# Electron affinity, ionisation energy and band gap of films with (001) faces

Below are 10 films with (001) faces with their electron affinity, ionisation energy and band gap. Each value was calculated in VASP with LDA. The crystal structures were relaxed with PBE before these calculations.

| crystal | crystal structure | film | electron affinity (eV) | ionisation energy (eV) | band gap (eV) |
|---|---|---|---|---|---|
| CaBr2(001) | – | 11 Å, Ca at the surface | 2.6 | 6.57 | 4.00 |
| LaNbO4(001) | I4_1/a | 8.8 Å | 3.4 | 7.22 | 3.79 |
| Ca3Pb2Br10(001) | – | 11 Å, Pb at the surface | 3.5 | 6.38 | 2.91 |
| ZrO2(001) | P2_1/c | 10.6 Å | 3.7 | 7.47 | 3.79 |
| Ge(001) | diamond | 4.3 Å, H-capped | 3.8 | 5.60 | 1.85 |
| HfO2(001) | Pbca | 15.3 Å | 4.1 | 7.59 | 3.53 |
| SiGe2Sn(001) | C2/m | 14.2 Å, H-capped | 4.3 | 4.60 | 0.35 |
| TiO2(001) | – | 9 Å, O at the surface | 4.4 | 6.76 | 2.38 |
| SiO2(001) | P4_12_12 | 7.1 Å | 5.0 | 8.39 | 3.42 |
| AgCl(001) | rock salt | 16.8 Å | 5.1 | 5.85 | 0.77 |

Crystals with a larger electron affinity mostly have a smaller band gap. There are exceptions. Compare SiO2(001) and Ge(001). SiO2(001) has the larger electron affinity, 5.0 eV against 3.8 eV. But its band gap is larger, 3.42 eV against 1.85 eV. For the 5 crystals that contain oxygen, the band gap averages 3.38 eV. For the remaining crystals it averages 1.98 eV.